The table below lists the formation energy and net spin moment per atom of 13 crystals of space group P321, all calculated with PBE+U in VASP.

| crystal | formation energy (eV/atom) | net moment per atom (μB) |
|---|---|---|
| NbCrSbO6 | -2.335 | 0.44 |
| Ca3CoGe5O14 | -2.453 | 0.13 |
| La3Fe5SnO14 | -2.472 | 0.22 |
| MnInAgF6 | -2.514 | 0.56 |
| Ba3MnGe5O14 | -2.522 | 0.22 |
| La3TiMn5O14 | -2.705 | 0.87 |
| La3ZrMn5O14 | -2.746 | 0.87 |
| La3HfMn5O14 | -2.764 | 0.87 |
| VMnTlF6 | -2.787 | 0.78 |
| LiMnZnF6 | -2.804 | 0.44 |
| KNaMnF6 | -2.883 | 0.33 |
| LiVCoF6 | -2.942 | 0.11 |
| Na6TiCr2F18 | -3.123 | 0.15 |

Averaged over the 8 crystals that contain manganese, the net spin moment per atom is 0.62 μB. For the remaining crystals the mean is 0.21 μB. In this table the net spin moment per atom and the formation energy show no clear relation to each other.

Keep in mind that calculations like these don't tell us whether all of these crystals can actually be made. Some of them exist only on paper.